Calculated density, effective electron mass and formation energy for crystals that contain sulfur

This table contains 12 crystals that contain sulfur with their density, effective electron mass and formation energy, calculated with AM05 in SIESTA. Mean atomic masses are obtained from the formulas and are independent of the calculations.

```
crystal            density (g/cm³)  mean atomic mass (u)  electron mass (mₑ)  formation energy (eV/atom)
Na2AlGaS4 (I-4)                2.5                 33.87               0.304                     −1.1302
Na8SeS3 (Pm-3m)                2.0                 29.92               0.280                     −1.0789
Mg3HgSe2S2 (Cmm2)              4.1                 61.95               0.175                     −1.0688
SrCu2S2 (I4/mmm)               5.3                 55.77               0.261                     −0.9551
MgPb2S3 (Immm)                 6.3                 89.15               0.247                     −0.8129
Na3SbS4 (I-43m)                2.8                 39.87               0.798                     −0.7699
Nb2S5 (Pmmn)                   3.0                 49.44               0.423                     −0.7349
Zn6Se5S (P3m1)                 5.2                 68.27               0.122                     −0.6251
MgZn3Te2SeS (Pm)               4.7                 73.33               0.130                     −0.5636
GaInTeS2 (Cc)                  4.3                 75.25               0.245                     −0.5237
AlGaAu2S4 (I-4)                6.1                 77.36               0.107                     −0.4434
Ag3TeS3Cl (R3m)                4.9                 72.86               0.237                     −0.1064
```

Crystals with a larger effective electron mass tend to have a lower mean atomic mass. One exception: effective electron mass is 0.247 mₑ for MgPb2S3 and 0.122 mₑ for Zn6Se5S, while mean atomic mass is 89.15 u for MgPb2S3 and 68.27 u for Zn6Se5S, so the mean atomic mass of MgPb2S3 is higher despite its larger effective electron mass. The largest effective electron mass in the table is that of Na3SbS4 (0.798 mₑ), the smallest that of AlGaAu2S4 (0.107 mₑ). Mean effective electron mass: 0.461 mₑ for the 3 crystals that contain sodium, 0.216 mₑ for the rest.